A table of maximum atomic spin moment and maximum gap near the Fermi level for point defects in crystals that contain aluminium

Each row of the table is one of 6 point defects in crystals that contain aluminium, and the columns give the maximum atomic spin moment and maximum gap near the Fermi level. These numbers were not measured but calculated, with r2SCAN+D3(BJ) in GPAW. These calculations did not relax the structures themselves. The structures had already been relaxed with PBEsol.

| crystal | crystal structure | defect | max. spin moment of an atom (μB) | max. gap near the Fermi level (eV) |
|---|---|---|---|---|
| AlGaInN3 | P3m1 | In vacancy (site 2 of 2), cell of 35 atoms | 0.29 | 0.33 |
| Al2AsP | R3m | As vacancy, +4.5% biaxial strain in the (0001) plane, cell of 27 atoms | 0.07 | 1.25 |
| Al2SeS | – | 7.14% Cd, sheet | 0.10 | 1.57 |
| AlH3 | Pnnm | 8.33% Ge | 0.16 | 2.07 |
| LiAlO2 | R-3m | Pb-doped, −0.75% biaxial strain in the (0001) plane, cell of 28 atoms | 0.26 | 3.25 |
| Al3InO6 | R3 | Cd-doped, cell of 40 atoms | 0.09 | 3.87 |

Among these crystals, the maximum atomic spin moment is largest for the In vacancy in AlGaInN3, where it reaches 0.29 μB. It is smallest for the As vacancy in Al2AsP, at 0.07 μB. The maximum gap near the Fermi level and the maximum atomic spin moment show no clear connection in these results.